Table of distance to the site's neighbours, change in volume per atom and substitution energy, selenium-doped crystals that contain nitrogen

This memo covers 9 selenium-doped crystals that contain nitrogen. For each, distance to the site's neighbours, change in volume per atom and substitution energy were calculated with MACE-MPA-0, using MACE.

| crystal | crystal structure | defect | mean distance to neighbours (Å) | change in volume (%) | substitution energy (eV) |
|---|---|---|---|---|---|
| Al4P3N | P-43m | Se-doped, cell of 32 atoms | 2.4978 | 0.5 | −0.36 |
| Al3Ga4BAs4N4 | P3m1 | Se-doped, cell of 32 atoms | 2.4354 | 0.7 | −0.37 |
| AlGaPN | Pmm2 | Se-doped, cell of 32 atoms | 2.4524 | 0.9 | −0.21 |
| Si3Ge3N8 | Pm | Se-doped, cell of 28 atoms | 2.3129 | 3.1 | 3.51 |
| Si2GeN4 | P2_1/m | Se-doped, cell of 28 atoms | 2.3042 | 3.4 | 3.77 |
| Ta2N | CdI2 type | Se-doped, cell of 27 atoms | 2.4189 | 3.8 | 3.72 |
| CuPN2 | I-42d | Se-doped, cell of 40 atoms | 2.1972 | 4.3 | 2.94 |
| GaInN2 | R3m | Se-doped, cell of 28 atoms | 2.4975 | 4.8 | 1.23 |
| Al2PN | R-3m | Se-doped, cell of 28 atoms | 2.6497 | 5.7 | −0.51 |

In most cases, a larger distance to the site's neighbours goes with a lower substitution energy. Se-doped Ta2N and Se-doped CuPN2 go against this. Se-doped Ta2N has the larger distance to the site's neighbours (2.4189 Å against 2.1972 Å), yet its substitution energy is higher: 3.72 eV against 2.94 eV. Se-doped Al2PN has the largest distance to the site's neighbours in the table, at 2.6497 Å. Se-doped CuPN2 has the smallest, at 2.1972 Å. Grouped by whether they contain aluminium: mean distance to the site's neighbours is 2.5088 Å for the 4 that do and 2.3461 Å for those that do not. Se-doped Al3Ga4BAs4N4 (2.4354 Å) and Se-doped Ta2N (2.4189 Å) are close in distance to the site's neighbours. Their substitution energy values, −0.37 eV and 3.72 eV, are well apart. The defects are neutral. Their energies are for atoms exchanged with the pure elements.